What follows is a table of 10 crystals that contain nickel with their minimum optical phonon frequency, longitudinal speed of sound and shear modulus, each value calculated with EAM in LAMMPS 22 Jul 2025.

```json
[
  {"crystal": "Co3NiCu5Pt (P4mm)", "min. optical phonon at Γ (cm⁻¹)": 49, "longitudinal speed of sound (km/s)": 4.67, "shear modulus (GPa)": 60},
  {"crystal": "Ni2PdPt (R-3m)", "min. optical phonon at Γ (cm⁻¹)": 59, "longitudinal speed of sound (km/s)": 4.32, "shear modulus (GPa)": 56},
  {"crystal": "Co3NiCu (R3m)", "min. optical phonon at Γ (cm⁻¹)": 75, "longitudinal speed of sound (km/s)": 5.33, "shear modulus (GPa)": 66},
  {"crystal": "NiAg3 (Pmm2)", "min. optical phonon at Γ (cm⁻¹)": 77, "longitudinal speed of sound (km/s)": 4.01, "shear modulus (GPa)": 36},
  {"crystal": "Fe2Ni3Pt3 (P4mm)", "min. optical phonon at Γ (cm⁻¹)": 93, "longitudinal speed of sound (km/s)": 4.16, "shear modulus (GPa)": 53},
  {"crystal": "Co2Ni3Pd2Pt (Pmm2)", "min. optical phonon at Γ (cm⁻¹)": 100, "longitudinal speed of sound (km/s)": 4.71, "shear modulus (GPa)": 58},
  {"crystal": "Co2NiPd (P2_1/m)", "min. optical phonon at Γ (cm⁻¹)": 102, "longitudinal speed of sound (km/s)": 5.02, "shear modulus (GPa)": 55},
  {"crystal": "NiCu6Pt (P4/mmm)", "min. optical phonon at Γ (cm⁻¹)": 104, "longitudinal speed of sound (km/s)": 4.47, "shear modulus (GPa)": 59},
  {"crystal": "CoNiCuPt (P4mm)", "min. optical phonon at Γ (cm⁻¹)": 105, "longitudinal speed of sound (km/s)": 4.31, "shear modulus (GPa)": 57},
  {"crystal": "Fe3NiPdPt (Amm2)", "min. optical phonon at Γ (cm⁻¹)": 109, "longitudinal speed of sound (km/s)": 4.35, "shear modulus (GPa)": 49}
]
```

The longitudinal speed of sound follows the shear modulus fairly well, in the sense that crystals whose shear modulus is higher mostly have a higher longitudinal speed of sound too. NiCu6Pt and Co2NiPd go against the trend. With a shear modulus of 59 GPa, NiCu6Pt lies above Co2NiPd at 55 GPa, while its longitudinal speed of sound is lower, at 4.47 km/s against 5.02 km/s. The 5 crystals that contain cobalt have a mean longitudinal speed of sound of 4.81 km/s, while the others average 4.26 km/s. Of all the crystals in the table, Co3NiCu has the highest longitudinal speed of sound, at 5.33 km/s, while NiAg3 has the lowest, at 4.01 km/s. It is worth remembering that some of these crystals exist only on paper, and calculations of this kind don't show whether all of them can be made.